# Outward shift of the neighbours, defect formation energy and maximum shift of a host atom for nitrogen vacancies

Listed: 9 nitrogen vacancies, with their outward shift of the neighbours, defect formation energy and maximum shift of a host atom from MACE-MPA-0 calculations in MACE.

| crystal | crystal structure | defect | mean outward shift of neighbours (Å) | defect formation energy (eV) | max. shift of a host atom (Å) |
|---|---|---|---|---|---|
| Al7GaN8 | Cm | N vacancy (site 8 of 8), cell of 31 atoms | -0.058 | 5.330 | 0.066 |
| AlN | wurtzite | N vacancy, −0.5% biaxial strain in the (0001) plane, cell of 35 atoms | -0.074 | 5.347 | 0.083 |
| Sc3AlN4 | R-3m | N vacancy (next to 6 Sc), cell of 31 atoms | 0.076 | 3.723 | 0.085 |
| La3InN | Pm-3m | N vacancy, cell of 39 atoms | 0.126 | 3.481 | 0.126 |
| AlGa2N3 | Cm | N vacancy (site 3 of 6), cell of 35 atoms | -0.109 | 3.402 | 0.131 |
| GaAlN2 | Pmc2_1 | N vacancy (site 1 of 2), cell of 31 atoms | -0.085 | 4.367 | 0.161 |
| GaAl3N4 | C222 | N vacancy (next to 2 Al and 2 Ga), −2.4% biaxial strain in the (110) plane, cell of 31 atoms | -0.123 | 3.924 | 0.176 |
| Ge2SiN4 | R3m | N vacancy (site 3 of 4), cell of 27 atoms | 0.019 | 2.276 | 0.229 |
| Y3Sc2AlN6 | P3m1 | N vacancy (site 1 of 6), cell of 35 atoms | 0.166 | 2.197 | 0.269 |

Crystals with a higher defect formation energy mostly have a smaller maximum shift of a host atom. The N vacancy in GaAlN2 and the N vacancy in Sc3AlN4 go against this. The N vacancy in GaAlN2 has the higher defect formation energy (4.367 eV against 3.723 eV), yet its maximum shift of a host atom is larger: 0.161 Å against 0.085 Å. Of all entries, the N vacancy in AlN has the highest defect formation energy and the N vacancy in Y3Sc2AlN6 the lowest: 5.347 eV and 2.197 eV.

The energies below are for neutral defects, with the pure elements as the source and sink of exchanged atoms.